# Point defects in crystals that contain oxygen: gap between filled and empty levels, distance to the site's neighbours, substitution energy and change in volume per atom

Each row is one of 17 point defects in crystals that contain oxygen. The columns give the gap between filled and empty levels, distance to the site's neighbours, substitution energy and change in volume per atom. These are calculated values (r2SCAN, the unnamed code).

```
crystal	crystal structure	defect	gap between filled and empty levels (eV)	mean distance to neighbours (Å)	substitution energy (eV)	change in volume (%)
MgZn2O3	P3m1	Li-doped, cell of 48 atoms	0.00	1.99	0.920	-0.73
SiO2	C2/c	Yb-doped, cell of 36 atoms	0.36	2.02	3.360	7.43
Al2O3	C2/m	Er-doped, cell of 60 atoms	2.92	2.04	0.797	2.33
La2ScInO6	P2_1/c	Zr-doped, cell of 40 atoms	0.00	2.11	-3.126	0.20
BiFeO3	R3c	Be-doped, cell of 40 atoms	0.00	2.18	-0.064	-1.18
SnO2	Pbcn	P-doped, cell of 24 atoms	0.00	2.19	6.329	7.89
HfO2	P4_2/nmc	Er-doped, cell of 24 atoms	0.31	2.20	2.257	0.73
TiO2	P4_2/mnm	Ce-doped, cell of 24 atoms	2.08	2.21	0.227	8.31
Mg2ZnCdO4	P3m1	F-doped, cell of 32 atoms	0.00	2.23	-0.136	1.75
CaCdC2O6	R-3	Lu-doped, cell of 40 atoms	0.00	2.23	1.185	1.16
Ta2O5	C2/c	Ce-doped, cell of 42 atoms	0.02	2.23	2.161	2.63
BaTiO3	Amm2	Gd-doped, cell of 40 atoms	0.00	2.24	2.577	4.79
Y2O3	Ia-3	Au-doped, cell of 40 atoms	1.16	2.27	10.959	-0.46
ZrO2	P2_1/c	Ce-doped, cell of 24 atoms	2.33	2.28	0.827	3.02
Ca3GeO	Pm-3m	S-doped, cell of 40 atoms	0.27	2.55	3.734	4.41
SrTiO3	I4/mcm	Ru-doped, cell of 40 atoms	0.84	2.73	8.765	-1.14
BaWO4	I4_1/a	Cs-doped, cell of 24 atoms	0.00	2.95	6.214	4.19
```

Of all crystals in the table, Ce-doped TiO2 has the largest change in volume per atom (8.31 %). Be-doped BiFeO3 has the smallest change in volume per atom (-1.18 %). In this table, change in volume per atom and substitution energy show no clear relation.

The defects are neutral. Their energies are for atoms exchanged with the pure elements.